Maximum atomic spin moment, formation energy and band gap on the k-point mesh of crystals that contain calcium

For 7 crystals that contain calcium, we calculated the maximum atomic spin moment, formation energy and band gap on the k-point mesh. The calculations used PBE+U and were carried out in VASP. Gaps under 0.1 eV are given as zero.

```
crystal               max. spin moment of an atom (μB)  formation energy (eV/atom)  gap on the k-point mesh (eV)
RbCaV3O9 (P-6c2)                                   0.0                      −2.604                           3.0
Ca3CoSi2O8 (C2/c)                                  2.8                      −3.114                           2.9
Ca3ScCrO6 (R-3c)                                   2.9                      −3.249                           3.5
Ca2FeGe2O7 (P-42_1m)                               3.7                      −2.500                           1.7
Ca4Fe7Ni2O17 (P1)                                  4.2                      −2.083                           0.0
CaMn3Pt4O12 (Immm)                                 4.5                      −1.468                           0.0
CaGd2Tl2Cu13 (R-3m)                                7.0                      −0.119                           0.0
```

As a rule, the formation energy is lower where the band gap on the k-point mesh is larger. The tendency does not hold for RbCaV3O9 and Ca3CoSi2O8. Of the two, RbCaV3O9 has the larger band gap on the k-point mesh, at 3.0 eV compared with 2.9 eV. But its formation energy of −2.604 eV/atom is higher than the −3.114 eV/atom of Ca3CoSi2O8. At the top of the formation energy scale sits CaGd2Tl2Cu13, with −0.119 eV/atom. At the bottom sits Ca3ScCrO6, with −3.249 eV/atom.